Below we give the effective electron mass and minimum direct gap for 13 crystals that contain germanium, as calculated with GLLB-SC in GPAW. A preceding relaxation with PBEsol provides the crystal structures used here. The mean atomic mass does not come from the calculations but follows directly from the formula.

```
crystal         structure  electron mass (mₑ)  mean atomic mass (u)  minimum direct gap (eV)
Ti4PdPt3Ge4         P-43m                1.29                    98                      1.2
Fe2GeSeS2              Pc                1.00                    55                      0.6
Li8GeO6               R-3                0.72                    15                      7.2
Si3GeO8               P-4                0.68                    24                      8.9
GeO2                 Ima2                0.58                    35                      6.8
TiPtGe       half-Heusler                0.55                   105                      2.3
MgGeN2               R-3m                0.46                    31                      4.6
SiGeN2O              P2_1                0.44                    29                      6.2
HfSiGe2O8            Cmmm                0.37                    40                      4.5
Sr3GeTe              P3m1                0.35                    93                      1.6
SiGeSnN4               Pm                0.29                    39                      3.1
GeSnO4             I4_1/a                0.23                    43                      3.3
SiGe3Sn2N8             Cm                0.19                    43                      2.2
```

The mean atomic mass and the minimum direct gap run in opposite directions: where the mean atomic mass is higher, the minimum direct gap is usually smaller. TiPtGe and Fe2GeSeS2 illustrate a departure: the mean atomic mass is 105 u for TiPtGe and 55 u for Fe2GeSeS2, but the minimum direct gap of TiPtGe (2.3 eV) is larger than that of Fe2GeSeS2 (0.6 eV). The 6 crystals that contain oxygen have a mean minimum direct gap of 6.2 eV, and the remaining ones a mean minimum direct gap of 2.2 eV. The minimum direct gap ranges from 0.6 eV for Fe2GeSeS2 to 8.9 eV for Si3GeO8.